## Calculated density of states near the Fermi level and maximum shift of a host atom for point defects in crystals that contain tin

This table covers 8 point defects in crystals that contain tin and gives density of states near the Fermi level and maximum shift of a host atom for each. The values come from r2SCAN+D3(BJ)-ATM calculations run in the unnamed code.

```
crystal      crystal structure                                             defect  DOS within 0.4 eV of the Fermi level (states/eV per atom)  max. shift of a host atom (Å)
Sn                     diamond                   F interstitial, cell of 33 atoms                                                       0.10                          0.382
Cu2AuPd6Sn3               Pmmm                       Cu vacancy, cell of 23 atoms                                                       0.38                          0.103
CuSn                 NiAs type                       Cu vacancy, cell of 31 atoms                                                       0.29                          0.080
CuAuSn2                   P3m1  Cu-on-Sn antisite (site 4 of 6), cell of 36 atoms                                                       0.33                          0.110
InAg6Sn                   Pmm2                       Sn vacancy, cell of 31 atoms                                                       0.25                          0.137
NbSnS4                    P2/m                  Sn interstitial, cell of 25 atoms                                                       0.31                          0.540
CuPd2Sn                 P4/mmm                Sn-on-Cu antisite, cell of 32 atoms                                                       0.42                          0.174
Pd5GeSn                 P4/mmm        Pd vacancy (11-fold site), cell of 27 atoms                                                       0.23                          0.081
```

The density of states near the Fermi level does not follow the maximum shift of a host atom in any clear way. The highest density of states near the Fermi level belongs to the Sn-on-Cu antisite in CuPd2Sn (0.42 states/eV per atom), and the lowest density of states near the Fermi level to the F interstitial in Sn (0.10 states/eV per atom). The crystals that contain copper, 4 of them, have a mean density of states near the Fermi level of 0.35 states/eV per atom. For those that do not, it is 0.22 states/eV per atom.